**Crystals of space group R3m: minimum direct gaps**

This table covers 10 crystals of space group R3m. Its columns give the minimum direct gaps. The numbers come from LDA calculations run in SIESTA 5.4.2. The crystal structures were relaxed before these calculations. This was done with another method, PBEsol. Note the mean atomic mass in the table. It depends only on the formula and is not a calculation result.

```
crystal     mean atomic mass (u)  minimum direct gap (eV)
GeSnTeSe                   99.48                     0.29
GaIn3P4                    67.26                     0.49
Al4GaSb5                   78.65                     0.60
Al3Ga4As7                  63.16                     0.77
Si3Ge2                     45.90                     0.83
Ti2Pt2SiGe                 97.77                     1.19
InGaZnO4                   44.85                     1.30
Zn2SeS                     60.45                     1.59
AlGa4P5                    46.07                     1.70
ScAl2Ga2N5                 30.84                     2.74
```

- The minimum direct gap is largest for ScAl2Ga2N5. Its value is 2.74 eV. The minimum direct gap is smallest for GeSnTeSe. Its value is 0.29 eV.
- A pattern appears when we sort by minimum direct gap. As the minimum direct gap becomes larger, the mean atomic mass mostly becomes lower. Some crystals may break the pattern.
- The trend has exceptions, and Ti2Pt2SiGe and GaIn3P4 are one example. Ti2Pt2SiGe has a larger minimum direct gap than GaIn3P4 (1.19 eV versus 0.49 eV). Still, the mean atomic mass of Ti2Pt2SiGe is higher (97.77 u versus 67.26 u).
- Here is one more case that does not follow the tendency. It concerns Zn2SeS and Si3Ge2. Zn2SeS has a larger minimum direct gap than Si3Ge2 (1.59 eV and 0.83 eV). But Zn2SeS has a higher mean atomic mass (60.45 u and 45.90 u).